Density, volume per atom and formation energy for crystals that contain cobalt

The table below covers 13 crystals that contain cobalt. For each one it gives the density, volume per atom and formation energy as I computed them with PBEsol in the unnamed code.

```
crystal              density (g/cm³)  volume per atom (Å³)  formation energy (eV/atom)
CoCu4Ag2Rh (P4/nmm)             10.1                 12.92                      0.2267
MnCoTeC (Pmn2_1)                 7.7                 13.59                      0.2002
Nb2Co7Mo4 (R3m)                 10.0                 12.57                     −0.1281
TiNbAl2Co8 (P3m1)                7.9                 11.71                     −0.3158
CoNiPd4Sn2 (Pmmm)               11.1                 14.66                     −0.3325
Ti3Al5Co4 (Pm)                   5.4                 13.21                     −0.3804
CoPdIrRuSi8 (Pmm2)               6.5                 14.48                     −0.4602
TaCo4Ni3Si4 (Pm)                 8.7                 11.23                     −0.4858
Co3RuSi8 (Pm-3m)                 5.3                 13.07                     −0.5032
Al3Co4Si (R3)                    6.3                 11.41                     −0.5302
Co2NiS4 (spinel)                 5.2                 13.89                     −0.6031
LiNbCoO4 (P4_322)                5.0                 10.68                     −1.9812
LaCoO3 (R-3c)                    7.6                 10.80                     −2.3200
```

I get the highest density for CoNiPd4Sn2, 11.1 g/cm³, and the lowest density for LiNbCoO4, 5.0 g/cm³. Crystals with a higher density mostly have a higher formation energy as well, though not in every case. I'd point to LaCoO3 and Co3RuSi8 as one exception. The density is 7.6 g/cm³ for LaCoO3 and 5.3 g/cm³ for Co3RuSi8, while the formation energy is −2.3200 eV/atom for LaCoO3 and −0.5032 eV/atom for Co3RuSi8, so the formation energy of LaCoO3 is lower despite its higher density. With a density of 7.7 g/cm³ for MnCoTeC and 7.6 g/cm³ for LaCoO3, the two are close, yet the formation energy comes out at 0.2002 eV/atom and −2.3200 eV/atom.